Calculated shear modulus, Debye temperature and density for crystals that contain tin

The table below lists the shear modulus, Debye temperature and density of 8 crystals that contain tin. All values were calculated with PET-OMat-S in UPET 0.3.1.

```
crystal             shear modulus (GPa)  elastic Debye temperature (K)  density (g/cm³)
Ni2CuAu3Sn2 (Amm2)                25.82                          189.5           12.175
CdSnAs2 (P-4m2)                   18.44                          200.1            5.349
Ni3CuSn2Bi (Cm)                   30.35                          233.2            9.289
Co3Cu2AgSn2 (Pmm2)                40.68                          286.6            9.367
ZrFe3Mo3Sn6 (Cmm2)                67.23                          347.8            8.741
Si5GeSn2 (Cmm2)                   40.99                          371.9            3.858
LiMnSnO4 (Pmc2_1)                 49.26                          460.9            4.964
TiSnP2N6 (Imm2)                   71.62                          604.1            3.823
```

The shear modulus and the Debye temperature tend to go together here. Where the shear modulus is higher, the Debye temperature is mostly higher as well. One exception is Ni2CuAu3Sn2. Its shear modulus is higher than that of CdSnAs2 (25.82 GPa against 18.44 GPa), yet its Debye temperature is lower (189.5 K against 200.1 K).